**Calculated substitution energy, distance to the site's neighbours and change in volume per atom of point defects in crystals that contain carbon**

The following entries cover 13 point defects in crystals that contain carbon. Their substitution energy, distance to the site's neighbours and change in volume per atom are calculated values, obtained with HSE06 in the unnamed plane-wave code.

| crystal | crystal structure | defect | substitution energy (eV) | mean distance to neighbours (Å) | change in volume (%) |
|---|---|---|---|---|---|
| TaC | rock salt | Zn-doped, cell of 54 atoms | 3.66 | 2.250 | -0.11 |
| Ta2GaC | P6_3/mmc | Zr-doped, cell of 32 atoms | -0.58 | 2.250 | 0.94 |
| Ga2Mo2C | P6_3/mmc | Al-doped, cell of 40 atoms | -0.01 | 2.890 | 0.03 |
| TiC | rock salt | Si-doped, cell of 54 atoms | 3.49 | 2.325 | 2.02 |
| Mo2C | P-31m | N-doped, cell of 27 atoms | -0.43 | 2.079 | -0.32 |
| ZnCN2 | I-42d | As-doped, cell of 32 atoms | 2.24 | 1.802 | 5.13 |
| Y3SnC | Pm-3m | S-doped, cell of 35 atoms | -1.53 | 2.590 | 2.13 |
| Nb2GaC | P6_3/mmc | Al-doped, cell of 32 atoms | 0.07 | 2.978 | 0.01 |
| Ti3AlC | Pm-3m | Zn-doped, cell of 40 atoms | 0.44 | 2.931 | -0.09 |
| Si4GeC2 | R3m | Sn-doped, cell of 42 atoms | 1.92 | 2.447 | 1.06 |
| GaMo2C | P6_3/mmc | W-doped, cell of 32 atoms | 0.41 | 2.092 | 0.10 |
| Nb2Si3C5 | P3m1 | N-doped, cell of 40 atoms | -1.92 | 1.962 | -0.43 |
| HfC | rock salt | Na-doped, cell of 32 atoms | 8.17 | 2.436 | 0.72 |

Sorting the crystals by substitution energy leaves the change in volume per atom without any clear pattern. Of the crystals listed, Na-doped HfC has the highest substitution energy, at 8.17 eV, and N-doped Nb2Si3C5 the lowest, at -1.92 eV. The defects are neutral, and their energies are for atoms exchanged with the pure elements.